Using VASP and PBEsol, the surface energy, band gap and mean nearest-neighbour distance were calculated for 14 films that contain arsenic. The results are tabulated below.

| crystal | crystal structure | film | surface energy (J/m²) | band gap (eV) | mean nearest-neighbour distance (Å) |
|---|---|---|---|---|---|
| NiAs2(001) | C2/c | 10.5 Å | 1.193 | 0.0 | 2.2764 |
| Ga5SbAs2P2(100) | I-4m2 | 8.0 Å | 0.687 | 0.5 | 2.4084 |
| CeNi2As2(100) | I4/mmm | 8.0 Å | 1.435 | 0.0 | 2.4222 |
| GaInAs2(11-20) | R3m | 6.2 Å | 0.607 | 0.3 | 2.4931 |
| Cr2SbAs(100) | Pmn2_1 | 5.5 Å | 1.423 | 0.0 | 2.4980 |
| Al2SbAs(11-20) | R3m | 8.4 Å | 0.632 | 0.8 | 2.5015 |
| Ga2In3As5(11-20) | R3m | 8.4 Å | 0.534 | 1.0 | 2.5137 |
| TaNbAs4(010) | Cm | 10.1 Å | 1.816 | 0.0 | 2.5604 |
| AlIn4As5(100) | I-4m2 | 8.5 Å | 0.582 | 0.9 | 2.5710 |
| GaIn4As5(100) | I-4 | 4.7 Å | 0.858 | 0.0 | 2.5966 |
| In5As4P(100) | I-4m2 | 6.4 Å | 0.609 | 0.4 | 2.6048 |
| NbAs2(100) | C2/m | 16.3 Å | 1.658 | 0.0 | 2.6063 |
| In5SbAs4(11-20) | R3m | 8.7 Å | 0.482 | 0.8 | 2.6428 |
| In5Sb3AsP(11-20) | R3m | 6.7 Å | 0.478 | 0.3 | 2.6819 |

The highest surface energy in the table belongs to TaNbAs4(010) (1.816 J/m²), and the lowest to In5Sb3AsP(11-20) (0.478 J/m²). Crystals with a larger band gap tend to have a lower surface energy, although the trend is not without exceptions. Al2SbAs(11-20) and In5Sb3AsP(11-20) run counter to this tendency. Al2SbAs(11-20) has the larger band gap of the two, 0.8 eV against 0.3 eV, but a higher surface energy, 0.632 J/m² against 0.478 J/m². Another exception concerns Ga5SbAs2P2(100) and GaInAs2(11-20). Although the band gap of Ga5SbAs2P2(100) (0.5 eV) is larger than that of GaInAs2(11-20) (0.3 eV), the surface energy of Ga5SbAs2P2(100) (0.687 J/m²) is higher than that of GaInAs2(11-20) (0.607 J/m²). Splitting the table by whether the crystals contain indium gives mean surface energies of 0.593 J/m² for those 7 and 1.263 J/m² for the rest.